### Computed surface energy and mean nearest-neighbour distance for films with (11-20) faces

The 9 films with (11-20) faces in the table below were calculated with PET-OMAD-S in UPET, and for each we give the surface energy and mean nearest-neighbour distance.

| crystal | crystal structure | film | surface energy (J/m²) | mean nearest-neighbour distance (Å) |
|---|---|---|---|---|
| HfMoN2(11-20) | P-6m2 | 8.9 Å | 1.66 | 2.1037 |
| PdS(11-20) | NiAs type | 7.2 Å | 0.59 | 2.3959 |
| CuAuSn2(11-20) | P312 | 7.3 Å | 0.73 | 2.6024 |
| PdPt(11-20) | R-3m | 6.9 Å | 2.05 | 2.6397 |
| Al2Ga2Sb3As(11-20) | R3m | 4.3 Å | 0.50 | 2.5396 |
| SiGeC(11-20) | P3m1 | 8.3 Å | 0.95 | 1.9196 |
| TaSi2(11-20) | P6_222 | 6.4 Å | 2.38 | 2.5243 |
| AlAs(11-20) | wurtzite | 18.0 Å | 0.72 | 2.4415 |
| ScAuSi(11-20) | P-6m2 | 4.2 Å | 1.55 | 2.5979 |

Looking at the surface energy, the largest value belongs to TaSi2(11-20) (2.38 J/m²) and the smallest to Al2Ga2Sb3As(11-20) (0.50 J/m²). In this table, the mean nearest-neighbour distance shows no clear dependence on the surface energy.